Data brief on films that contain silicon: electron affinity and minimum direct gap

The table lists 10 films that contain silicon with their electron affinity and minimum direct gap. I calculated all values with LDA in GPAW.

| crystal | crystal structure | film | electron affinity (eV) | minimum direct gap (eV) |
|---|---|---|---|---|
| SiPbO4(100) | Pmn2_1 | 6.0 Å | 7.401 | 0.42 |
| Ge2SiN4(010) | P2_1/m | 7.5 Å | 5.181 | 0.95 |
| Si6AsN5O3(110) | – | 14 Å, As at the surface | 4.808 | 1.53 |
| Si2Ge5C(11-20) | P3m1 | 3.8 Å | 4.514 | 0.48 |
| Si5Se2O8(001) | – | 9 Å, Se at the surface | 4.462 | 2.25 |
| Si4SeO7(110) | – | 12 Å, Se at the surface | 4.319 | 2.51 |
| Si4SO7(110) | – | 12 Å, S at the surface | 4.257 | 3.03 |
| ZrSiO4(110) | I4_1/amd | 4.6 Å | 4.064 | 4.08 |
| Si3Ge(100) | C2/m | 12.6 Å, H-capped | 4.024 | 0.87 |
| Si2N2O(110) | Cmc2_1 | 9.3 Å | 3.296 | 3.85 |

I find the largest minimum direct gap for ZrSiO4(110) (4.08 eV) and the smallest for SiPbO4(100) (0.42 eV). I see a tendency for a larger electron affinity to go with a smaller minimum direct gap. It is not without exceptions. Si5Se2O8(001) and Si3Ge(100) do not fit the tendency. With 4.462 eV against 4.024 eV, Si5Se2O8(001) has the larger electron affinity, while its minimum direct gap of 2.25 eV is larger than the 0.87 eV of Si3Ge(100).